# Volume per atom, density and formation energy calculated for crystals of space group P6_3/mmc

This table reports the volume per atom, density and formation energy of 18 crystals of space group P6_3/mmc, calculated with MACE-MPA-0 using MACE 0.3.16. Unlike the other columns, the mean atomic mass comes from the formula alone, not from the calculations.

| crystal | volume per atom (Å³) | mean atomic mass (u) | density (g/cm³) | formation energy (eV/atom) |
|---|---|---|---|---|
| LaCuPb | 25.7 | 136.55 | 8.81 | -0.4109 |
| Hf4AlN3 | 13.6 | 97.87 | 11.91 | -1.4440 |
| LuN | 15.8 | 94.49 | 9.92 | -1.7219 |
| CaIn2 | 27.2 | 89.91 | 5.49 | -0.4478 |
| BaPdS3 | 23.0 | 67.99 | 4.90 | -0.9023 |
| Nb2PC | 13.7 | 57.20 | 6.92 | -0.8048 |
| Cr3Ge | 12.1 | 57.15 | 7.87 | 0.1170 |
| Zr2AlN | 16.5 | 55.86 | 5.64 | -1.0879 |
| Nb4AlC3 | 13.1 | 54.33 | 6.89 | -0.5834 |
| BaAl2P2 | 24.3 | 50.65 | 3.46 | -0.6581 |
| SrNiS3 | 20.2 | 48.50 | 3.98 | -0.8778 |
| MnNiSi | 11.5 | 47.24 | 6.80 | -0.4601 |
| AlAgO2 | 11.5 | 41.71 | 6.01 | -2.0944 |
| CrSi | 17.3 | 40.04 | 3.85 | 0.5646 |
| TiSi | 20.7 | 37.98 | 3.05 | -0.0550 |
| Zr2Al3C4 | 12.1 | 34.60 | 4.75 | -0.5331 |
| ScZn4AlO7 | 11.7 | 34.27 | 4.84 | -2.2678 |
| LiCuH2 | 7.6 | 18.13 | 3.97 | -0.0483 |

Crystals with a higher mean atomic mass tend to have a higher density as well. An exception is BaAl2P2: its mean atomic mass (50.65 u) is higher than that of ScZn4AlO7 (34.27 u), yet its density, 3.46 g/cm³, is lower than that of ScZn4AlO7 (4.84 g/cm³). Although its atoms are heavier, BaAl2P2 is the less dense of the two, because they take up more room, with a volume per atom of 24.3 Å³ against 11.7 Å³ for ScZn4AlO7. Density is the mean atomic mass divided by the volume per atom, and here the difference in volume outweighs the difference in mass. A further counterexample is given by CaIn2 relative to Nb4AlC3. Here the higher mean atomic mass belongs to CaIn2 (89.91 u vs. 54.33 u), and yet CaIn2 has a lower density, 5.49 g/cm³ as opposed to 6.89 g/cm³. Because density equals the mean atomic mass divided by the volume per atom, CaIn2 can be less dense than Nb4AlC3 while having heavier atoms. Each atom of CaIn2 occupies 27.2 Å³ against 13.1 Å³, and this accounts for the difference. The lowest density is found for TiSi (3.05 g/cm³), the highest density for Hf4AlN3 (11.91 g/cm³).